## Summary of substitution energy and density of states near the Fermi level for germanium-doped crystals

The following table gives substitution energy and density of states near the Fermi level for 10 germanium-doped crystals. These are calculated values, obtained with VASP at the PBE level.

| crystal | crystal structure | defect | substitution energy (eV) | DOS within 0.4 eV of the Fermi level (states/eV per atom) |
|---|---|---|---|---|
| Ga6SbAs3PN | Cm | Ge-doped, cell of 48 atoms | 0.945 | 0.11 |
| GaPt6Bi | P4/mmm | Ge-doped, cell of 32 atoms | 0.757 | 0.53 |
| SrAg2Si2 | I4/mmm | Ge-doped, cell of 25 atoms | -0.097 | 0.31 |
| FeReAs | P-62m | Ge-doped, cell of 27 atoms | -0.006 | 0.84 |
| FeSb3 | Im-3 | Ge-doped, cell of 32 atoms | 0.390 | 0.72 |
| In2SbP | R3m | Ge-doped, cell of 28 atoms | 1.150 | 0.14 |
| HfNbAl6 | C2/m | Ge-doped, cell of 24 atoms | 0.141 | 0.24 |
| Li2Mg3As2S | P4/mmm | Ge-doped, cell of 32 atoms | 1.454 | 0.21 |
| Al10WMo | P312 | Ge-doped, cell of 48 atoms | 0.576 | 0.21 |
| Mn2As | P4/nmm | Ge-doped, cell of 24 atoms | 0.278 | 0.68 |

The substitution energy ranges from -0.097 eV for Ge-doped SrAg2Si2 to 1.454 eV for Ge-doped Li2Mg3As2S. A higher density of states near the Fermi level tends to go with a lower substitution energy, although not in every case.

Compare Ge-doped FeSb3 with Ge-doped SrAg2Si2: density of states near the Fermi level 0.72 states/eV per atom against 0.31 states/eV per atom, substitution energy 0.390 eV against -0.097 eV. Here the higher density of states near the Fermi level comes with a higher substitution energy, contrary to the tendency. Ge-doped GaPt6Bi and Ge-doped HfNbAl6 should be flagged as well. In spite of the higher density of states near the Fermi level of Ge-doped GaPt6Bi (0.53 states/eV per atom, compared with 0.24 states/eV per atom for Ge-doped HfNbAl6), the substitution energy of Ge-doped GaPt6Bi is higher, at 0.757 eV against 0.141 eV.

The defects are neutral, and their energies are for atoms exchanged with the pure elements.